Below are 9 point defects in crystals that contain oxygen with their density of states near the Fermi level and maximum atomic spin moment. All values were calculated in the unnamed plane-wave code at the PBEsol level.

```json
[
  {"crystal": "TiAlO3", "crystal structure": "R3c", "defect": "Ti-on-Al antisite, cell of 40 atoms", "DOS within 0.4 eV of the Fermi level (states/eV per atom)": 0.418, "max. spin moment of an atom (μB)": 0.6},
  {"crystal": "CaRuO3", "crystal structure": "Pnma", "defect": "S-doped, cell of 40 atoms", "DOS within 0.4 eV of the Fermi level (states/eV per atom)": 0.650, "max. spin moment of an atom (μB)": 0.8},
  {"crystal": "FeHO2", "crystal structure": "Pmn2_1", "defect": "Ga-doped, cell of 32 atoms", "DOS within 0.4 eV of the Fermi level (states/eV per atom)": 0.455, "max. spin moment of an atom (μB)": 0.9},
  {"crystal": "VO2", "crystal structure": "rutile", "defect": "12.5% Se", "DOS within 0.4 eV of the Fermi level (states/eV per atom)": 0.583, "max. spin moment of an atom (μB)": 1.0},
  {"crystal": "NbVO4", "crystal structure": "I4_1md", "defect": "25% W", "DOS within 0.4 eV of the Fermi level (states/eV per atom)": 0.438, "max. spin moment of an atom (μB)": 1.3},
  {"crystal": "Cr2GaAuO4", "crystal structure": "C2/m", "defect": "12.5% Rh, −1% biaxial strain in the (001) plane", "DOS within 0.4 eV of the Fermi level (states/eV per atom)": 0.243, "max. spin moment of an atom (μB)": 2.3},
  {"crystal": "CoPdO2", "crystal structure": "R-3m", "defect": "14.3% Fe", "DOS within 0.4 eV of the Fermi level (states/eV per atom)": 0.382, "max. spin moment of an atom (μB)": 2.9},
  {"crystal": "MnCuO2", "crystal structure": "C2/m", "defect": "Mg-doped, cell of 36 atoms", "DOS within 0.4 eV of the Fermi level (states/eV per atom)": 0.291, "max. spin moment of an atom (μB)": 3.2},
  {"crystal": "Ti2MnFeO6", "crystal structure": "R3", "defect": "Fe interstitial, cell of 41 atoms", "DOS within 0.4 eV of the Fermi level (states/eV per atom)": 0.386, "max. spin moment of an atom (μB)": 3.7}
]
```

Where the density of states near the Fermi level is higher, the maximum atomic spin moment tends to be smaller. VO2 with 12.5% Se goes against this: its density of states near the Fermi level is higher than that of the Ti-on-Al antisite in TiAlO3 (0.583 states/eV per atom against 0.418 states/eV per atom), yet its maximum atomic spin moment of 1.0 μB is larger than the 0.6 μB of the Ti-on-Al antisite in TiAlO3. The highest density of states near the Fermi level in the table is that of S-doped CaRuO3 (0.650 states/eV per atom), the lowest that of Cr2GaAuO4 with 12.5% Rh (0.243 states/eV per atom).